For 11 point defects in crystals that contain oxygen, change in volume per atom and distance to the site's neighbours were calculated with CHGNet 0.3.0 using the chgnet package and are tabulated below.

| crystal | crystal structure | defect | change in volume (%) | mean distance to neighbours (Å) |
|---|---|---|---|---|
| SiO2 | rutile | 25% Na | 28.927 | 2.275 |
| HfTiPb2O6 | Pmm2 | 8.33% Cl | 12.087 | 2.751 |
| CaMo2PbO8 | I-4 | 6.25% Cl | 5.795 | 2.482 |
| NaTiO2 | R3m | Zr-doped, cell of 28 atoms | 2.834 | 2.150 |
| Ti2O | CdI2 type | 5.56% W | 2.795 | 2.597 |
| Ga2O3 | C2/m | Se-doped, cell of 40 atoms | 2.508 | 2.139 |
| GaInO3 | R32 | 16.7% N | 1.264 | 2.114 |
| CdTiO3 | R-3 | 16.7% N | 0.633 | 1.954 |
| BaSrTi2O6 | R3m | Ni-doped, cell of 40 atoms | 0.217 | 2.067 |
| BaTiO3 | Amm2 | Ni-doped, cell of 40 atoms | -0.249 | 2.137 |
| LiNbO3 | R3c | 12.5% Si | -1.625 | 1.837 |

The distance to the site's neighbours is largest for HfTiPb2O6 with 8.33% Cl (2.751 Å) and smallest for LiNbO3 with 12.5% Si (1.837 Å). A larger distance to the site's neighbours tends to go with a larger change in volume per atom, with some exceptions. Ti2O with 5.56% W is an exception: its distance to the site's neighbours is larger than that of SiO2 with 25% Na (2.597 Å against 2.275 Å), yet its change in volume per atom is smaller (2.795 % against 28.927 %).